### Surface energy and net spin moment per atom computed for films that contain nickel

For 9 films that contain nickel, the surface energy and net spin moment per atom were calculated at the LDA level using Quantum ESPRESSO. The results are collected in the following table.

```
crystal         crystal structure    film  surface energy (J/m²)  net moment per atom (μB)
CdNiO2(11-20)                P3m1   4.9 Å                  0.756                     0.500
NiPd(10-10)                  R-3m   4.6 Å                  2.248                     0.578
FeNi2Pt(110)                 Pmmm   4.1 Å                  2.251                     1.173
MnNiP(010)                   Pnma   6.9 Å                  2.423                     0.746
Ni5Pd2(100)                  C2/m  12.5 Å                  2.478                     0.572
FeNi3(111)             Cu3Au type   4.0 Å                  2.564                     1.148
NiPt(11-20)                  R-3m   6.7 Å                  2.596                     0.500
Fe2CoNiB2(110)               Fmm2   5.3 Å                  3.127                     0.844
FeNiB2(010)                  Amm2   8.4 Å                  3.545                     0.180
```

The highest surface energy in the table belongs to FeNiB2(010), with 3.545 J/m². The lowest belongs to CdNiO2(11-20), with 0.756 J/m². No clear trend connects the net spin moment per atom with the surface energy for these crystals. Of the crystals in the table, 4 contain iron. Their mean surface energy is 2.872 J/m², against 2.100 J/m² for the others.